Crystals that contain gallium: volume per atom and density

For this report, 9 crystals that contain gallium were studied. Their volume per atom and density, as calculated with SevenNet-l3i5+D3(BJ) in SevenNet, are shown in the table. The mean atomic mass does not come from the calculations, since it is fixed by the chemical formula.

```
crystal            mean atomic mass (u)  volume per atom (Å³)  density (g/cm³)
Al6GaN7 (R3m)                      23.5                10.583              3.7
GaS (P6_3/mmc)                     50.9                21.488              3.9
AlGa2InS6 (R3)                     47.4                18.919              4.2
Ga4In4Se7S (P3m1)                  82.7                26.837              5.1
Al2GaInN4 (P1)                     36.8                11.871              5.1
Ga5Sb3As2 (R3m)                    86.4                25.748              5.6
GaSb (wurtzite)                    95.7                28.017              5.7
Ga2InN3 (P3m1)                     49.4                12.915              6.3
GaInO3 (P6_3/mmc)                  46.5                11.788              6.6
```

Among these crystals, the volume per atom is largest for GaSb (28.017 Å³) and smallest for Al6GaN7 (10.583 Å³). On the whole, the mean atomic mass tends to be higher where the volume per atom is larger.

AlGa2InS6 departs from this tendency: its volume per atom is larger than that of Ga2InN3 (18.919 Å³ against 12.915 Å³), yet its mean atomic mass is lower (47.4 u against 49.4 u). The mean volume per atom is 11.790 Å³ for the 3 crystals that contain nitrogen and 22.133 Å³ for the others.